The mean nearest-neighbour distance and longitudinal speed of sound shown here for 15 crystals that contain gallium come from PBEsol calculations run in SIESTA. Unlike the other columns, the mean atomic mass is simply worked out from each formula.

| crystal | structure | mean nearest-neighbour distance (Å) | longitudinal speed of sound (km/s) | mean atomic mass (u) |
|---|---|---|---|---|
| Ga3InAs4 | P-43m | 2.5040 | 4.24 | 77.96 |
| GaInTe2 | I4/mcm | 2.8543 | 2.85 | 109.94 |
| Li2AlGaGe2 | R3m | 2.5840 | 5.60 | 42.64 |
| HfZn3AlGa2 | C2/m | 2.7406 | 4.58 | 77.29 |
| GaBN2 | R3m | 1.6568 | 9.01 | 27.14 |
| AlGa2InSb4 | Pmm2 | 2.6892 | 4.04 | 96.04 |
| LiGaSe2 | I-42d | 2.4566 | 3.83 | 58.65 |
| Ga2CO | P-6m2 | 2.0239 | 6.44 | 41.86 |
| Ga2SbP | P3m1 | 2.4536 | 4.72 | 73.05 |
| Ga2CS | P3m1 | 2.0735 | 5.90 | 45.88 |
| ZnGa4CdO8 | F-43m | 2.0126 | 6.52 | 41.76 |
| GaIn2Sb2As | Imm2 | 2.6237 | 3.84 | 102.97 |
| GaBP2 | P-4m2 | 2.1146 | 7.77 | 35.62 |
| GaCuSe2 | I-42d | 2.4278 | 4.31 | 72.80 |
| VGaFe2 | Heusler | 2.4534 | 7.04 | 58.09 |

Among these, GaBN2 has the highest longitudinal speed of sound (9.01 km/s) and GaInTe2 has the lowest longitudinal speed of sound (2.85 km/s). In most cases, the crystals with a higher mean atomic mass show a lower longitudinal speed of sound. Not every pair fits. The mean atomic mass of Ga3InAs4 is higher than that of LiGaSe2 (77.96 u against 58.65 u), and still the longitudinal speed of sound of Ga3InAs4 is higher (4.24 km/s against 3.83 km/s). With a mean atomic mass of 58.65 u for LiGaSe2 and 58.09 u for VGaFe2, the two are almost level, yet their values of longitudinal speed of sound differ clearly, at 3.83 km/s and 7.04 km/s. On average, the longitudinal speed of sound is 3.74 km/s for the 4 crystals that contain indium and 5.97 km/s for the rest.